This table holds calculated values of Poisson's ratio and longitudinal speed of sound for 15 crystals of three elements. The calculations used SevenNet-0 and were run in SevenNet 0.13.0. Unlike the other columns, the mean atomic mass comes from the formula and not from the calculations.

```
crystal    structure  Poisson's ratio  mean atomic mass (u)  longitudinal speed of sound (km/s)
Li6Hf2Se7       C2/c            0.270                  63.4                               3.608
Co3Cu3Sn2       Pmm2            0.391                  75.6                               4.271
TiNi2Sb     P6_3/mmc            0.444                  71.8                               4.573
YHfNi4         F-43m            0.389                  83.7                               4.609
La2CuS4       I4/mmm            0.363                  67.1                               4.897
ZrHf3Al12       Amm2            0.371                  59.4                               4.963
NbCo10Mo         R-3            0.373                  64.8                               5.368
Zr2TeN        P4/mmm            0.315                  81.0                               5.647
ZrTaC2        P4/mmm            0.288                  74.0                               6.984
NbAlO4          Imm2            0.388                  30.6                               7.346
MnCo3B4           Pm            0.359                  34.4                               7.563
GaAlN2          P3m1            0.282                  31.2                               8.304
TiNbC2        P4/mmm            0.293                  41.2                               8.543
Ti5CN4          Immm            0.272                  30.7                               9.653
Si7GeC8         P3m1            0.253                  22.8                              10.113
```

The longitudinal speed of sound spans from 3.608 km/s for Li6Hf2Se7 to 10.113 km/s for Si7GeC8. In most pairs of crystals, the one with the higher mean atomic mass has the lower longitudinal speed of sound. An exception appears between Zr2TeN (mean atomic mass 81.0 u, longitudinal speed of sound 5.647 km/s) and Li6Hf2Se7 (mean atomic mass 63.4 u, longitudinal speed of sound 3.608 km/s). The mean atomic mass is higher for Zr2TeN, but its longitudinal speed of sound is higher. Among the 4 crystals that contain carbon, the longitudinal speed of sound averages 8.823 km/s. Outside this group the average is 5.559 km/s.